### Computed formation energy, net spin moment per atom and volume per atom for crystals that contain manganese

The table below lists 14 crystals that contain manganese with their formation energy, net spin moment per atom and volume per atom, all calculated with PBE in VASP.

| crystal | formation energy (eV/atom) | net moment per atom (μB) | volume per atom (Å³) |
|---|---|---|---|
| MnRuP (Pnma) | −0.482 | 1.09 | 13.30 |
| Ca2MnSi3 (P6/mmm) | 0.450 | 0.65 | 26.24 |
| MnPd3Ge2 (Pnma) | −0.405 | 0.00 | 15.25 |
| Mn4CoGe3 (P-31m) | −0.087 | 1.53 | 13.47 |
| MnCoBiSb3 (Pm) | −0.016 | 0.36 | 22.15 |
| ScMn2SbO6 (R3) | −1.948 | 1.00 | 11.91 |
| ZrMnAs (Pnma) | −0.776 | 0.68 | 16.08 |
| BaMn3Ni6P5 (P6_3/mmc) | −0.593 | 0.00 | 13.36 |
| ScMnB4 (Pbam) | −0.700 | 0.14 | 8.76 |
| MnFeNi2P2 (Pmn2_1) | −0.526 | 0.53 | 11.12 |
| BaMn4Sb12 (Im-3) | −0.132 | 0.35 | 24.34 |
| Mn7Ga13Ni6 (R-3m) | −0.177 | 0.73 | 13.59 |
| Mg3MnNi2 (Fd-3m) | −0.153 | 0.57 | 15.62 |
| V2Mn3P4 (P6_3/mmc) | −0.389 | 0.97 | 14.11 |

There is a tendency for the formation energy to be higher where the volume per atom is larger. The trend breaks for ZrMnAs and Mn4CoGe3. Although ZrMnAs has the larger volume per atom of the two (16.08 Å³ and 13.47 Å³), its formation energy is lower, at −0.776 eV/atom against −0.087 eV/atom. ScMn2SbO6 sits at the low end with a formation energy of −1.948 eV/atom, and Ca2MnSi3 at the high end with 0.450 eV/atom. These results do not establish that all the crystals can be made, and some of them have only been described on paper.